**The lattice parameter a and elastic constant C11 of crystals with the rock-salt structure**

For 16 crystals with the rock-salt structure, the following table gives the lattice parameter a and elastic constant C11 as calculated with CHGNet 0.3.0 in the chgnet package. The column for mean atomic mass comes from the formula alone and not from the calculations.

```
crystal	mean atomic mass (u)	a (Å)	C11 (GPa)
NaH	12	4.8260	50.0
MgS	28	5.2273	118.6
ScN	29	4.5228	240.6
TiC	30	4.3335	443.3
TiN	31	4.2476	389.9
VC	31	4.1631	247.2
CrN	33	4.1593	264.7
ZnO	41	4.3308	185.5
NbN	53	4.4510	279.1
MoC	54	4.3788	369.7
YP	60	5.6770	148.2
HfC	95	4.6502	373.4
SnSe	99	6.0614	53.2
GeTe	100	6.0122	54.0
PbS	120	6.0115	37.5
PbTe	167	6.5746	40.8
```

In most cases, a crystal with a larger lattice parameter a has a lower elastic constant C11. Compared with ZnO, HfC has a larger lattice parameter a, 4.6502 Å against 4.3308 Å, but an elastic constant C11 that is higher, 373.4 GPa against 185.5 GPa. TiC and CrN form a further exception: TiC has the larger lattice parameter a (4.3335 Å against 4.1593 Å), yet its elastic constant C11 of 443.3 GPa is higher than the 264.7 GPa of CrN.